# A comparison of maximum shift of a host atom, defect formation energy and outward shift of the neighbours across point defects in crystals that contain zinc

Here we consider 8 point defects in crystals that contain zinc and report their maximum shift of a host atom, defect formation energy and outward shift of the neighbours, which were calculated at the PET-OMat-S level with UPET.

| crystal | crystal structure | defect | max. shift of a host atom (Å) | defect formation energy (eV) | mean outward shift of neighbours (Å) |
|---|---|---|---|---|---|
| Zn2GeSnN4 | Pc | N vacancy (site 1 of 4), cell of 31 atoms | 0.2 | 1.551 | 0.02 |
| Na2MnZnSb2 | P-4m2 | Na vacancy, cell of 23 atoms | 0.1 | 0.941 | −0.01 |
| Mg2ZnO3 | P-3m1 | Zn-on-Mg antisite, cell of 24 atoms | 0.0 | 2.806 | 0.03 |
| Zn4CdSeS4 | R3m | S vacancy (site 1 of 4), cell of 29 atoms | 0.6 | 3.601 | −0.21 |
| MgZn3Se2S2 | P3m1 | Se vacancy (next to 3 Mg and 1 Zn), cell of 31 atoms | 0.3 | 3.455 | −0.24 |
| ZnBeSe2 | R3m | Be-on-Zn antisite, cell of 28 atoms | 0.2 | −0.306 | −0.17 |
| Zn2Pb6Se5S3 | Pm | Pb-on-S antisite (next to 3 Pb), cell of 32 atoms | 0.2 | 2.896 | 0.15 |
| MgZnSe2 | P3m1 | Se-on-Zn antisite, −0.8% biaxial strain in the (0001) plane, cell of 36 atoms | 0.3 | 2.909 | 0.23 |

On the whole, the defect formation energy is higher where the maximum shift of a host atom is larger, although the trend is not strict. Not every pair follows this pattern. Although the Be-on-Zn antisite in ZnBeSe2 has a larger maximum shift of a host atom than the Zn-on-Mg antisite in Mg2ZnO3, 0.2 Å versus 0.0 Å, its defect formation energy of −0.306 eV is lower than that of the Zn-on-Mg antisite in Mg2ZnO3, which is 2.806 eV. The 5 crystals that contain selenium have a mean maximum shift of a host atom of 0.3 Å, compared with 0.1 Å for the rest. Among these crystals, the S vacancy in Zn4CdSeS4 has the largest maximum shift of a host atom, at 0.6 Å, while the Zn-on-Mg antisite in Mg2ZnO3 has the smallest, at 0.0 Å.

These energies describe neutral defects and are referred to the pure elements as the source and sink of atoms.